## Crystals of space group P4mm and their calculated minimum direct gaps

The following table reports calculated minimum direct gaps for 9 crystals of space group P4mm. The calculations were made with GLLB-SC, and GPAW was used throughout. Structural relaxation preceded these calculations and was carried out with LDA. The mean atomic mass given in the table is determined by the composition alone and does not derive from the calculations.

```
crystal    mean atomic mass (u)  minimum direct gap (eV)
SrTiO3                       37                     4.31
CaTiO3                       27                     4.93
PbTiO3                       61                     3.31
BaTiO3                       47                     4.01
NaTi2BiO6                    42                     4.51
PbZrO3                       69                     4.57
SnPbO3                       75                     4.53
HfTiPb2O6                    74                     4.44
Ba2ZrTiO6                    51                     4.92
```

At the upper end of the range in minimum direct gap stands CaTiO3, with 4.93 eV. At the lower end stands PbTiO3, with 3.31 eV. For the crystals listed, knowledge of the mean atomic mass gives little indication of the minimum direct gap.